Here are density and mean nearest-neighbour distance for 10 crystals that contain tin. The calculations used optB86b-vdW and were carried out in VASP.

\begin{tabular}{lrrr}
\hline
crystal & structure & density (g/cm³) & mean nearest-neighbour distance (Å) \\
\hline
AlCu2Sn3 & Fmm2 & 7.253 & 2.77 \\
GeSn & zinc blende & 5.436 & 2.67 \\
ZnSnN2 & P-6m2 & 5.854 & 2.00 \\
SiSn & Pmma & 4.489 & 2.52 \\
HfSn3O8 & I-42m & 8.020 & 2.03 \\
Cu2ZnSnS4 & I-4 & 4.560 & 2.33 \\
AlCuSn & Ima2 & 6.554 & 2.66 \\
Al3Cu2Sn & Fmm2 & 5.577 & 2.60 \\
Sr3SnO & Pm-3m & 4.907 & 2.77 \\
SnO2 & P4\_2/nmc & 7.251 & 2.05 \\
\hline
\end{tabular}

In this table, mean nearest-neighbour distance and density show no clear relation. The density ranges from 4.489 g/cm³ for SiSn to 8.020 g/cm³ for HfSn3O8.